# Calculated defect formation energy and maximum shift of a host atom: oxygen interstitials

Each row holds one of 10 oxygen interstitials. The columns give defect formation energy and maximum shift of a host atom. The values come from calculations with MACE-MPA-0 in MACE.

| crystal | crystal structure | defect | defect formation energy (eV) | max. shift of a host atom (Å) |
|---|---|---|---|---|
| AlGaIn2O6 | Cm | O interstitial, cell of 31 atoms | 1.097 | 0.77 |
| LaYO3 | P3m1 | O interstitial, cell of 31 atoms | -0.016 | 0.75 |
| InN | rock salt | O interstitial, cell of 33 atoms | 0.399 | 0.72 |
| Al2GaIn3N6 | Cm | O interstitial, cell of 37 atoms | -0.125 | 0.67 |
| Al3Ga2BN6 | P31m | O interstitial, cell of 37 atoms | 1.284 | 0.51 |
| TiSiC2 | R3m | O interstitial, cell of 29 atoms | -1.493 | 0.50 |
| SiSn | R3m | O interstitial, cell of 31 atoms | -3.688 | 0.42 |
| Ca2AuN | P2_1/m | O interstitial, cell of 33 atoms | -2.901 | 0.38 |
| TaNbCN | R3m | O interstitial, cell of 29 atoms | -0.101 | 0.35 |
| NbN | WC type | O interstitial, cell of 37 atoms | 1.496 | 0.15 |

- The defect formation energy is highest for the O interstitial in NbN (1.496 eV). It is lowest for the O interstitial in SiSn (-3.688 eV).
- The maximum shift of a host atom does not follow the defect formation energy in any clear way here.
- Averaged over the 3 crystals that contain gallium, the defect formation energy is 0.752 eV. Averaged over the others, it is -0.901 eV.

The energies are for neutral defects. Exchange of atoms is with the pure elements.